# Distance to the site's neighbours and change in volume per atom for a set of hafnium-doped crystals that contain palladium

The distance to the site's neighbours and change in volume per atom in the following table are calculated values. They were obtained with r2SCAN in the unnamed code for 6 hafnium-doped crystals that contain palladium.

| crystal | crystal structure | defect | mean distance to neighbours (Å) | change in volume (%) |
|---|---|---|---|---|
| Ti2Pd | I4/mmm | Hf-doped, cell of 27 atoms | 2.97 | 1.2 |
| Ti3Pd5 | P4/mmm | Hf-doped, cell of 32 atoms | 2.96 | 1.0 |
| ZrPdAs | P-62m | Hf-doped, cell of 27 atoms | 2.94 | −0.2 |
| TiPd3 | P6_3/mmc | Hf-doped, cell of 48 atoms | 2.79 | 0.6 |
| Pd | fcc | Hf-doped, cell of 27 atoms | 2.76 | 1.0 |
| LiZrAlPd | F-43m | Hf-doped, cell of 32 atoms | 2.73 | −0.3 |

With 2.97 Å, the distance to the site's neighbours of Hf-doped Ti2Pd is the largest in this table. The distance to the site's neighbours of Hf-doped LiZrAlPd, 2.73 Å, is the smallest. In most cases, the crystals whose distance to the site's neighbours is larger are also those whose change in volume per atom is larger. Not every pair fits. Take Hf-doped ZrPdAs (distance to the site's neighbours 2.94 Å, change in volume per atom −0.2 %) and Hf-doped Pd (distance to the site's neighbours 2.76 Å, change in volume per atom 1.0 %): Hf-doped ZrPdAs has the larger distance to the site's neighbours, yet its change in volume per atom is smaller. On average, the distance to the site's neighbours is 2.91 Å for the 3 crystals that contain titanium. For the remaining crystals it is 2.81 Å.